The table below lists the density and volume per atom of 14 crystals of space group P6/mmm, calculated with PBE in the unnamed code. Unlike the other columns, the mean atomic mass comes from the chemical formula, not from the calculations. PBE usually gives volumes slightly larger than measured ones, so its densities come out slightly too low.

```
crystal  mean atomic mass (u)  density (g/cm³)  volume per atom (Å³)
TlCo2                  107.42            11.67                  15.3
IrRu3Ge                113.61             9.40                  20.1
CrCd2                   92.27             7.68                  19.9
Cd2As                   99.91             7.36                  22.5
Ba2Hf2O                129.53             7.03                  30.6
CuSn3                  104.92             5.96                  29.2
WSi3C2                  48.69             5.67                  14.3
SiGe2                   57.78             5.35                  17.9
KCd2P2                  65.17             3.88                  27.9
GaP4                    38.72             3.71                  17.3
Al4Ni                   33.32             3.15                  17.6
Li3ZrN                  25.21             2.92                  14.3
Al3C2                   20.99             2.46                  14.2
ScF5                    23.32             2.22                  17.4
```

The largest volume per atom in the table belongs to Ba2Hf2O (30.6 Å³), the smallest to Al3C2 (14.2 Å³). In most cases a crystal with a higher mean atomic mass than another also has a larger volume per atom. One pair that goes against it is TlCo2 (mean atomic mass 107.42 u, volume per atom 15.3 Å³) and SiGe2 (mean atomic mass 57.78 u, volume per atom 17.9 Å³). TlCo2 has the higher mean atomic mass, yet its volume per atom is smaller. Take one more pair, WSi3C2 and ScF5. The mean atomic mass is 48.69 u for WSi3C2 and 23.32 u for ScF5, so WSi3C2 has the higher mean atomic mass. Still, the volume per atom of WSi3C2 (14.3 Å³) is smaller than that of ScF5 (17.4 Å³).